### Band gap and effective electron mass of crystals that contain gallium

The values of band gap and effective electron mass in this table are calculated, not measured. They come from PBE+rVV10L runs in VASP 6.6.1 for 7 crystals that contain gallium. The geometries used here come from an earlier relaxation with PBE+D3(BJ).

| crystal | band gap (eV) | electron mass (mₑ) |
|---|---|---|
| Al3GaIn4Se4S4 (Pm) | 1.05 | 0.2 |
| GaInS2 (P-6m2) | 1.00 | 0.2 |
| AlGaIn2Se2S2 (Pm) | 0.96 | 0.1 |
| Ga3InSe4 (P3m1) | 0.50 | 0.1 |
| GaTlS2 (P-6m2) | 0.31 | 0.1 |
| Ga4TeSe3 (P3m1) | 0.45 | 0.1 |
| GaIn3Se3S (P3m1) | 0.40 | 0.1 |

The effective electron mass and the band gap tend to rise together. Some crystals do not follow this. The band gap is largest for Al3GaIn4Se4S4, with 1.05 eV. It is smallest for GaTlS2, with 0.31 eV.